We calculated the minimum direct gaps of 9 crystals that contain aluminium. The method was PBEsol. The calculations ran in GPAW. Before these calculations, all structures were relaxed with PBE. Unlike the other values, the mean atomic mass is fixed by the formula.

<table>
<tr><th>crystal</th><th>structure</th><th>mean atomic mass (u)</th><th>minimum direct gap (eV)</th></tr>
<tr><td>ScAlO3</td><td>R3c</td><td>24.0</td><td>4.727</td></tr>
<tr><td>Al2O3</td><td>C2/m</td><td>20.4</td><td>4.642</td></tr>
<tr><td>La2YAl3O9</td><td>Cmmm</td><td>39.4</td><td>3.395</td></tr>
<tr><td>GaAlN2</td><td>R-3m</td><td>31.2</td><td>2.611</td></tr>
<tr><td>AlSb</td><td>zinc blende</td><td>74.4</td><td>1.207</td></tr>
<tr><td>Al2Ga3InN6</td><td>P3m1</td><td>38.5</td><td>0.882</td></tr>
<tr><td>AlInBN3</td><td>P3m1</td><td>32.4</td><td>0.841</td></tr>
<tr><td>AlGaInAs3</td><td>Imm2</td><td>72.7</td><td>0.230</td></tr>
<tr><td>Al2SbAs</td><td>P3m1</td><td>62.7</td><td>0.229</td></tr>
</table>

- The largest minimum direct gap in the table belongs to ScAlO3, at 4.727 eV. The smallest belongs to Al2SbAs, at 0.229 eV.
- As a rule, a higher mean atomic mass goes with a smaller minimum direct gap in this table.
- The tendency does not hold for La2YAl3O9 and AlInBN3. The mean atomic mass of La2YAl3O9 is 39.4 u, that of AlInBN3 is 32.4 u. The minimum direct gap of La2YAl3O9 is 3.395 eV, that of AlInBN3 is 0.841 eV, so it is larger for La2YAl3O9.
- AlSb and Al2SbAs are another exception. AlSb has the higher mean atomic mass, with 74.4 u against 62.7 u. Yet its minimum direct gap of 1.207 eV is larger than that of Al2SbAs, which is 0.229 eV.
- Averaged over the 3 crystals that contain oxygen, the minimum direct gap is 4.255 eV. Averaged over the others, it is 1.000 eV.

Whether all of these crystals can be made is not answered by such calculations. Some of them have only been studied on paper.